This table collects optB88-vdW results for the mean nearest-neighbour distance, density and formation energy of 11 crystals of space group P-6m2. I performed the calculations with SIESTA. I list the mean atomic mass for reference. It follows from the chemical formula rather than from the calculations.

```json
[
  {"crystal": "Ga2NiSnO6", "mean nearest-neighbour distance (Å)": 1.9964, "density (g/cm³)": 5.865, "mean atomic mass (u)": 41, "formation energy (eV/atom)": -1.397},
  {"crystal": "BeSiAs2", "mean nearest-neighbour distance (Å)": 2.4333, "density (g/cm³)": 4.127, "mean atomic mass (u)": 47, "formation energy (eV/atom)": 0.481},
  {"crystal": "TiMoS4", "mean nearest-neighbour distance (Å)": 2.4406, "density (g/cm³)": 3.997, "mean atomic mass (u)": 45, "formation energy (eV/atom)": -1.379},
  {"crystal": "TaMo3S8", "mean nearest-neighbour distance (Å)": 2.4450, "density (g/cm³)": 5.380, "mean atomic mass (u)": 60, "formation energy (eV/atom)": -1.254},
  {"crystal": "TaNbP2", "mean nearest-neighbour distance (Å)": 2.5529, "density (g/cm³)": 8.609, "mean atomic mass (u)": 84, "formation energy (eV/atom)": -0.952},
  {"crystal": "Cu7Ag", "mean nearest-neighbour distance (Å)": 2.5751, "density (g/cm³)": 9.036, "mean atomic mass (u)": 69, "formation energy (eV/atom)": 0.071},
  {"crystal": "CdSnS2", "mean nearest-neighbour distance (Å)": 2.6014, "density (g/cm³)": 3.932, "mean atomic mass (u)": 74, "formation energy (eV/atom)": -0.460},
  {"crystal": "Mn2TeS", "mean nearest-neighbour distance (Å)": 2.6493, "density (g/cm³)": 5.663, "mean atomic mass (u)": 67, "formation energy (eV/atom)": -0.391},
  {"crystal": "MoTeSe", "mean nearest-neighbour distance (Å)": 2.6757, "density (g/cm³)": 6.930, "mean atomic mass (u)": 101, "formation energy (eV/atom)": -0.426},
  {"crystal": "Ga2BiCl", "mean nearest-neighbour distance (Å)": 2.6946, "density (g/cm³)": 5.242, "mean atomic mass (u)": 96, "formation energy (eV/atom)": -0.405},
  {"crystal": "Mn2TeSe", "mean nearest-neighbour distance (Å)": 2.7495, "density (g/cm³)": 6.110, "mean atomic mass (u)": 79, "formation energy (eV/atom)": -0.264}
]
```

As a rule, though not without exceptions, the crystals with a higher mean atomic mass are also those whose mean nearest-neighbour distance is larger. An exception is found for TaNbP2 and Mn2TeS: the mean atomic mass of TaNbP2 is higher (84 u against 67 u), yet its mean nearest-neighbour distance is smaller (2.5529 Å against 2.6493 Å). Likewise, the mean atomic mass of MoTeSe (101 u) is higher than that of Mn2TeSe (79 u), while the mean nearest-neighbour distance of MoTeSe (2.6757 Å) is smaller than that of Mn2TeSe (2.7495 Å).